Band gap, volume per atom and density across crystals of space group P3m1 that contain nitrogen

This entry collects band gap, volume per atom and density of 10 crystals of space group P3m1 that contain nitrogen. We calculated everything with r2SCAN, using VASP. Mean atomic mass is worked out from the formula, not computed in the runs.

| crystal | mean atomic mass (u) | band gap (eV) | volume per atom (Å³) | density (g/cm³) |
|---|---|---|---|---|
| Al2BN3 | 18 | 3.7 | 9.0 | 3.3 |
| GaAl3N4 | 26 | 3.9 | 10.7 | 4.0 |
| Y3AlN4 | 44 | 2.0 | 16.2 | 4.5 |
| GaAlN2 | 31 | 3.4 | 10.9 | 4.7 |
| Al2InN3 | 35 | 1.6 | 12.1 | 4.8 |
| GaN | 42 | 0.0 | 13.5 | 5.2 |
| LaYN2 | 64 | 2.2 | 19.7 | 5.4 |
| In2PN | 69 | 0.0 | 20.4 | 5.6 |
| Ga3Sb2N | 78 | 0.0 | 22.9 | 5.6 |
| In4Sb3N | 105 | 0.0 | 30.0 | 5.8 |

Of all crystals in the table, In4Sb3N has the highest density (5.8 g/cm³) and Al2BN3 the lowest density (3.3 g/cm³). In most cases the crystal with the higher density also has the larger volume per atom.

Compare Al2InN3 with Y3AlN4: density is 4.8 g/cm³ and 4.5 g/cm³, volume per atom is 12.1 Å³ and 16.2 Å³. So Al2InN3 has the higher density but the smaller volume per atom. We get density by dividing the mean atomic mass (in u) by the volume per atom (in Å³) and multiplying by 1.6605, which gives g/cm³. On average, the density is 4.3 g/cm³ for the 5 crystals that contain aluminium and 5.5 g/cm³ for the others.